## Lattice parameter a, refractive index and transverse speed of sound computed for crystals of space group Pm-3m that contain fluorine

We used VASP with PBE to calculate the lattice parameter a, refractive index and transverse speed of sound of 7 crystals of space group Pm-3m that contain fluorine, and the table summarizes what came out.

\begin{tabular}{lrrr}
\hline
crystal & a (Å) & long-wavelength refractive index & transverse speed of sound (km/s) \\
\hline
Ca3PF3 & 5.30 & 1.876 & 3.8 \\
Na4Br3F & 5.83 & 1.608 & 2.1 \\
Ca3PbF8 & 5.64 & 1.590 & 2.7 \\
Sr3PbF8 & 5.90 & 1.573 & 2.4 \\
Ba3CdF8 & 6.05 & 1.569 & 1.5 \\
Sr3CdF8 & 5.77 & 1.534 & 2.4 \\
BaSr3F8 & 5.96 & 1.501 & 2.6 \\
\hline
\end{tabular}

On the whole, crystals with a larger lattice parameter a tend to have a lower transverse speed of sound, although the trend is not without exceptions. BaSr3F8 and Na4Br3F go against this tendency: with a lattice parameter a of 5.96 Å, BaSr3F8 exceeds Na4Br3F (5.83 Å) in this respect, yet its transverse speed of sound, 2.6 km/s, is higher than that of Na4Br3F, 2.1 km/s. The lattice parameter a is largest for Ba3CdF8 (6.05 Å) and smallest for Ca3PF3 (5.30 Å).